### Calculated effective electron mass, effective hole mass and volume per atom of crystals that contain carbon

For 6 crystals that contain carbon I have computed the effective electron mass, effective hole mass and volume per atom with r2SCAN, using GPAW 26.7.0. The results are collected in the table below.

```
crystal,electron mass (mₑ),hole mass (mₑ),volume per atom (Å³)
Si5SnC6 (C2),0.294,0.5,11.2
Si3GeC2N8 (Pm),0.476,1.0,9.3
Na2CO3 (C2/m),0.613,3.0,11.3
K2SrC2O6 (R-3m),0.691,2.6,14.9
TiSiC2 (P6_3mc),0.694,0.7,11.7
CaAs2C (R-3m),0.957,0.2,30.1
```

There is a tendency, though not a strict one, for the volume per atom to increase with the effective electron mass. Consider Si3GeC2N8 and Si5SnC6. The effective electron mass is 0.476 mₑ for Si3GeC2N8 and 0.294 mₑ for Si5SnC6, so Si3GeC2N8 has the larger effective electron mass. Its volume per atom, however, is smaller: 9.3 Å³, as against 11.2 Å³. The largest volume per atom in the table belongs to CaAs2C and the smallest to Si3GeC2N8.